## Calculated change in volume per atom and distance to the site's neighbours for point defects in crystals that contain oxygen

This record gives calculated change in volume per atom and distance to the site's neighbours for 16 point defects in crystals that contain oxygen. The calculations were run in the chgnet package with CHGNet 0.3.0+D3(BJ).

```
crystal     crystal structure                                         defect  change in volume (%)  mean distance to neighbours (Å)
CO2                  P4_12_12                                        12.5% B                   3.0                             1.46
Si3GeO8                  Cmmm                     Al-doped, cell of 24 atoms                   1.9                             1.87
Ga2In2GeO8                 Cm                     Al-doped, cell of 26 atoms                  −1.8                             1.95
Li2TaNbO6                  R3                      W-doped, cell of 40 atoms                  −0.5                             1.96
ZnAlGaO4                 Imma                     Li-doped, cell of 28 atoms                  −0.1                             1.97
ScTaO4                 I4_1md                      W-doped, cell of 36 atoms                   0.0                             2.01
Rb2Sn2O3                 R-3m                                       12.5% Bi                   2.0                             2.09
In2Si2O7                 C2/m                     Bi-doped, cell of 33 atoms                   3.7                             2.10
ScAl2InO6                  R3                     Mo-doped, cell of 40 atoms                   0.5                             2.17
WMoO4                   P-6m2  25% F, −1% biaxial strain in the (0001) plane                   1.9                             2.20
Al2O3                    R-3c                                        8.33% P                   9.2                             2.25
Y3TaO7                   Cmcm                                       16.7% Zr                  −2.3                             2.36
Gd2SeO2                 P-3m1                                          25% F                   0.4                             2.37
AlIn2Cu3O6               C2/m                     Pb-doped, cell of 36 atoms                   1.9                             2.43
Ca3WO6                 P2_1/c                                       8.33% Cl                   6.4                             2.57
BaAlBO3F2               P-62c                                       16.7% La                  −2.5                             2.74
```

The upper end of the change in volume per atom range was 9.2 %, for Al2O3 with 8.33% P. The lower end was −2.5 %, for BaAlBO3F2 with 16.7% La. Across these crystals, the change in volume per atom gave no useful indication of the distance to the site's neighbours. Averaged over the 3 crystals that contain tantalum, the change in volume per atom was −0.9 %. For the rest it was 2.0 %.